The table lists the formation energy, density and mean nearest-neighbour distance of 10 crystals of two elements, calculated with PET-OMAD-S in UPET. The mean atomic mass column follows directly from each formula and was not calculated.

```
crystal   structure  formation energy (eV/atom)  density (g/cm³)  mean atomic mass (u)  mean nearest-neighbour distance (Å)
ReMo           R-3m                        0.22            15.57                141.08                                 2.77
Nb3In         Pm-3n                       −0.01             8.96                 98.38                                 2.71
Tl3Pb      P6_3/mmc                        0.00            11.77                205.08                                 3.43
Ti2W3        I4/mmm                        0.01            13.58                129.45                                 2.71
Ba2N           R-3m                       −0.50             4.64                 96.22                                 2.73
VSi2           Fddd                       −0.58             4.75                 35.70                                 2.46
W4Mo3          Fmm2                        0.00            15.61                146.17                                 2.72
ZrBe5           R32                        0.33             3.28                 22.71                                 2.31
KAg3     Cu3Au type                        0.33             7.22                 90.68                                 3.09
Si4Ge            C2                        0.01             3.00                 36.99                                 2.36
```

The mean atomic mass does not follow the formation energy in any clear way here.